### Mean nearest-neighbour distance and density of crystals that contain tellurium

We calculate the mean nearest-neighbour distance and density of 9 crystals that contain tellurium with PBE, running the unnamed code, and collect the results in this table. The formula alone fixes the mean atomic mass, so this column is not a calculated result.

<table>
<tr><th>crystal</th><th>mean nearest-neighbour distance (Å)</th><th>density (g/cm³)</th><th>mean atomic mass (u)</th></tr>
<tr><td>MoTe3O12 (P4/m)</td><td>1.92</td><td>5.209</td><td>41.9</td></tr>
<tr><td>BaLiPrTeO6 (F-43m)</td><td>2.13</td><td>6.508</td><td>50.9</td></tr>
<tr><td>MoTeS (F-43m)</td><td>2.53</td><td>6.169</td><td>85.2</td></tr>
<tr><td>Ga2Te3 (Cc)</td><td>2.63</td><td>5.223</td><td>104.4</td></tr>
<tr><td>Cd4Te3Se (P-43m)</td><td>2.77</td><td>5.478</td><td>113.9</td></tr>
<tr><td>Ag2Te (antifluorite)</td><td>2.92</td><td>7.452</td><td>114.4</td></tr>
<tr><td>HgPb2TeSe2 (Immm)</td><td>3.06</td><td>8.356</td><td>150.1</td></tr>
<tr><td>HgPb2Te2Se (P-3m1)</td><td>3.11</td><td>8.351</td><td>158.2</td></tr>
<tr><td>SnPbTe2 (P4/mmm)</td><td>3.25</td><td>7.053</td><td>145.3</td></tr>
</table>

The data show a tendency for the mean nearest-neighbour distance to follow the mean atomic mass, so crystals with a higher mean atomic mass mostly show a larger mean nearest-neighbour distance. HgPb2TeSe2 breaks the pattern relative to SnPbTe2. Its mean atomic mass is higher (150.1 u against 145.3 u), while its mean nearest-neighbour distance is smaller (3.06 Å against 3.25 Å). MoTe3O12 shows the smallest mean nearest-neighbour distance (1.92 Å), while SnPbTe2 shows the largest (3.25 Å).